## Table of maximum zone-centre phonon frequency without LO shift, elastic constant C13 and mean nearest-neighbour distance for crystals of space group P-6m2

We calculated the maximum zone-centre phonon frequency without LO shift, elastic constant C13 and mean nearest-neighbour distance of 14 crystals of space group P-6m2 with SevenNet-0. The calculations were run in SevenNet, and the results are collected in the table below.

| crystal | max. phonon at Γ, no LO shift (cm⁻¹) | C13 (GPa) | mean nearest-neighbour distance (Å) |
|---|---|---|---|
| TaNb5N6 | 557 | 261.1 | 2.218 |
| LuYSc2O6 | 699 | 104.6 | 2.112 |
| TaCdSe2 | 258 | 25.9 | 2.691 |
| Al5CuAg | 312 | 76.8 | 2.708 |
| Co4GePb | 233 | 69.9 | 2.429 |
| LaGaCd | 133 | 41.0 | 2.978 |
| CaNi4Si2Pb | 360 | 46.1 | 2.479 |
| Ta2W3C5 | 641 | 237.4 | 2.223 |
| Zr4AlGeC2 | 487 | 98.9 | 2.481 |
| AlCo4Si | 390 | 92.6 | 2.325 |
| Ni2BiSb | 203 | 78.6 | 2.579 |
| TaMnZnAl9 | 358 | 63.6 | 2.637 |
| Ta2CO | 468 | 256.4 | 2.234 |
| LiNi6P4 | 367 | 146.8 | 2.293 |

The elastic constant C13 ranges from 25.9 GPa for TaCdSe2 to 261.1 GPa for TaNb5N6. As a rule, crystals with a larger mean nearest-neighbour distance have a lower elastic constant C13, though the tendency is not strict. Compare Al5CuAg with CaNi4Si2Pb: the mean nearest-neighbour distance of Al5CuAg is larger (2.708 Å against 2.479 Å), while its elastic constant C13 is higher (76.8 GPa against 46.1 GPa). This runs against the tendency. Averaged over the 3 crystals that contain carbon, the elastic constant C13 is 197.6 GPa, compared with 91.5 GPa for the rest.